**Table of band gap, density and mean nearest-neighbour distance for crystals of space group I-42m**

The table below lists the band gap, density and mean nearest-neighbour distance of 8 crystals of space group I-42m. All values were calculated with PBE in Quantum ESPRESSO 7.5. The calculations describe each crystal as given, but they do not tell whether all of them can be made. Some of them exist only on paper.

| crystal | band gap (eV) | density (g/cm³) | mean nearest-neighbour distance (Å) |
|---|---|---|---|
| Si7Ge | 0.51 | 2.7 | 2.3734 |
| ScZn2CuSe4 | 1.28 | 4.8 | 2.4755 |
| ScTi2AgO6 | 1.55 | 5.2 | 2.0470 |
| SrTi2PbO6 | 1.95 | 6.5 | 2.1220 |
| La2CrO6 | 2.36 | 4.9 | 2.0010 |
| Ba6HfTiO10 | 2.87 | 6.0 | 2.2650 |
| LaLuAl2O6 | 3.95 | 7.3 | 1.9985 |
| BaSrHf2O6 | 3.98 | 7.8 | 2.2277 |

The band gap and the density move mostly in the same direction: a larger band gap usually goes with a higher density. La2CrO6 and ScTi2AgO6 go against this tendency: La2CrO6 has the larger band gap (2.36 eV against 1.55 eV), yet its density is lower, 4.9 g/cm³ against 5.2 g/cm³.